**Crystals that contain chlorine, calculated band gaps**

Using FLEUR with LDA, we computed the band gaps of 10 crystals that contain chlorine. The table gives the values. Before these calculations, all structures had already been relaxed with PBEsol. The mean atomic mass needed no calculation beyond the formula.

```
crystal	mean atomic mass (u)	band gap (eV)
Cs2NaAlCl6 (Fm-3m)	52.85	3.879
Rb2TeCl6 (Fm-3m)	56.80	2.393
Rb2TiCl6 (Fm-3m)	47.94	2.019
Cs2PtCl6 (Fm-3m)	74.84	1.868
Rb2PtCl6 (Fm-3m)	64.30	1.708
K2PtCl6 (Fm-3m)	54.00	1.608
In2CuCl3 (P-3m1)	66.59	0.000
DyTl2CuCl6 (Fm-3m)	84.75	0.000
Ag3ClF2 (I4/mmm)	66.18	0.000
Cd2SbCl (P3m1)	95.51	0.000
```

Along K2PtCl6 1.608 eV, Rb2PtCl6 1.708 eV, Cs2PtCl6 1.868 eV, with one element stepping down its group, each step raised the band gap. In most cases, the crystals with the higher mean atomic mass showed the smaller band gap. An exception to this was found in Cs2PtCl6 compared with K2PtCl6: 74.84 u against 54.00 u for the mean atomic mass, which is higher for Cs2PtCl6, but 1.868 eV against 1.608 eV for the band gap, which is larger for Cs2PtCl6.